Using GPAW 26.7.0 and PBE+D3(BJ), the volume per atom and density were calculated for 10 crystals of two elements, as listed in the table below. The mean atomic mass in the table is not a calculated result. It follows directly from the formula.

| crystal | structure | volume per atom (Å³) | density (g/cm³) | mean atomic mass (u) |
|---|---|---|---|---|
| NbRh | Pmma | 15.4 | 10.54 | 97.9 |
| PtS2 | CdI2 type | 17.2 | 8.33 | 86.4 |
| SnO2 | P4_2/mnm | 12.3 | 6.79 | 50.2 |
| ScAl3 | Cu3Au type | 16.6 | 3.15 | 31.5 |
| HfTe2 | CdI2 type | 28.6 | 8.41 | 144.6 |
| GaAs | P4/mmm | 19.3 | 6.24 | 72.3 |
| MoSi2 | I4/mmm | 13.2 | 6.39 | 50.7 |
| SnSe | rock salt | 26.5 | 6.19 | 98.8 |
| NiO | rock salt | 9.3 | 6.64 | 37.3 |
| GaP | zinc blende | 20.6 | 4.05 | 50.3 |

Looking at the volume per atom, NiO is at the low end of the table with 9.3 Å³ and HfTe2 at the high end with 28.6 Å³. The mean atomic mass mostly rises along with the volume per atom. It does not hold for GaP and NbRh. Here the crystal with the larger volume per atom, GaP (20.6 Å³ against 15.4 Å³), is also the one whose mean atomic mass is lower (50.3 u against 97.9 u). Likewise, ScAl3 does not follow the pattern relative to SnO2. Its volume per atom is larger (16.6 Å³, compared with 12.3 Å³ for SnO2), and yet its mean atomic mass of 31.5 u is lower than the value of 50.2 u for SnO2.